Results for crystals of two elements: minimum optical phonon frequency and minimum direct gap

Using VASP 6.6.1 with PBE, we computed minimum optical phonon frequency and minimum direct gap for 9 crystals of two elements. The values follow.

| crystal | structure | min. optical phonon at Γ (cm⁻¹) | minimum direct gap (eV) |
|---|---|---|---|
| B6P | R-3m | 328.57 | 2.51 |
| SiO2 | fluorite | 254.12 | 2.01 |
| SrF2 | fluorite | 198.88 | 6.85 |
| MgH2 | rutile | 183.88 | 4.56 |
| SrC2 | I4/mmm | 179.55 | 2.47 |
| MgF2 | Pa-3 | 127.78 | 6.69 |
| SiO2 | P4_32_12 | 38.76 | 5.50 |
| BeBr2 | P3_121 | 30.41 | 5.04 |
| Au2S | Pn-3m | 29.78 | 1.98 |

Across these crystals, the minimum direct gap says little about the minimum optical phonon frequency. With 328.57 cm⁻¹, B6P tops the table in minimum optical phonon frequency. At the bottom is Au2S, with 29.78 cm⁻¹.